### Calculated values of work function and density of states near the Fermi level for films with (111) faces

For 6 films with (111) faces, the work function and density of states near the Fermi level were calculated with optB88-vdW using VASP 6.6.1, and the results are given in the table. The calculations were carried out on structures that had already been relaxed with PBEsol.

```
crystal         crystal structure                    film  work function (eV)  DOS within 0.2 eV of the Fermi level (states/eV per atom)
CoSi2(111)               fluorite                  12.3 Å               5.209                                                        0.5
NiW3(111)              Cu3Au type                   8.9 Å               5.253                                                        1.1
NiSi2(111)               fluorite                  18.7 Å               4.740                                                        0.3
Nb(111)                       bcc                  12.3 Å               4.073                                                        1.1
Fe2Ni3Pt3(111)                  –  8 Å, Pt at the surface               5.631                                                        0.9
Ru(111)                       fcc                  10.9 Å               5.245                                                        1.3
```

When the crystals are compared by work function, no consistent pattern in the density of states near the Fermi level emerges. The crystals CoSi2(111) and Ru(111) have nearly the same work function (5.209 eV and 5.245 eV) but clearly different densities of states near the Fermi level (0.5 states/eV per atom and 1.3 states/eV per atom).